Below are 6 crystals of space group R-3m. Their volume per atom and net spin moment per atom come from PBEsol calculations run in Quantum ESPRESSO 7.5. Unlike the other columns, the mean atomic mass comes from the formula, not from the calculations.

```
crystal,volume per atom (Å³),net moment per atom (μB),mean atomic mass (u)
Fe2CoNi2,10.726,1.597,57.60
Co5Cu3,10.737,1.045,60.66
MgCoO2,9.163,0.750,28.81
NaTiO2,10.405,0.135,25.71
FeNi3Ag2O8,10.399,0.031,41.12
MnO,10.409,0.000,35.47
```

The largest volume per atom in the set belongs to Co5Cu3 at 10.737 Å³, the smallest to MgCoO2 at 9.163 Å³. Crystals with a higher mean atomic mass mostly have a larger volume per atom as well, though not in every case. This does not hold for MgCoO2 against NaTiO2. With 28.81 u its mean atomic mass is higher than the 25.71 u of NaTiO2, but its volume per atom is smaller: 9.163 Å³ compared with 10.405 Å³.